Computed minimum direct gap, density and mean nearest-neighbour distance in crystals of space group P4/mmm

The following 8 crystals of space group P4/mmm are listed with their minimum direct gap, density and mean nearest-neighbour distance, as calculated with PBEsol in the program SIESTA. The mean atomic mass follows from the formula alone and does not come from the calculations.

| crystal | minimum direct gap (eV) | mean atomic mass (u) | density (g/cm³) | mean nearest-neighbour distance (Å) |
|---|---|---|---|---|
| KLiF2 | 5.66 | 21.01 | 2.33 | 2.4564 |
| K2PdF4 | 1.33 | 37.23 | 3.44 | 2.1897 |
| Mg5ZnO6 | 3.61 | 23.57 | 4.10 | 2.1140 |
| KZn4As3 | 0.31 | 65.67 | 5.18 | 2.6407 |
| K2TaNbO6 | 1.85 | 44.80 | 5.86 | 2.1576 |
| Sc2GaInN4 | 0.48 | 41.31 | 6.04 | 2.1545 |
| ScTaSn2O6 | 1.55 | 55.93 | 7.07 | 2.1289 |
| Sr3Hf2SnO9 | 3.02 | 58.84 | 7.12 | 2.2107 |

- The highest density in the table belongs to Sr3Hf2SnO9 (7.12 g/cm³), the lowest to KLiF2 (2.33 g/cm³).
- On the whole, the density and the mean atomic mass rise together: where the density is higher, the mean atomic mass is mostly higher too.
- One counterexample is Sc2GaInN4, whose density of 6.04 g/cm³ is higher than that of KZn4As3 (5.18 g/cm³), although its mean atomic mass, 41.31 u, is lower than the 65.67 u of KZn4As3.
- Density equals the mean atomic mass divided by the volume per atom. For KZn4As3 the volume per atom is 21.041 Å³, against 11.358 Å³ for Sc2GaInN4, and this explains why KZn4As3 is the less dense crystal despite its heavier atoms.
- On average, the density is 4.20 g/cm³ for the 4 crystals that contain potassium and 6.08 g/cm³ for the rest.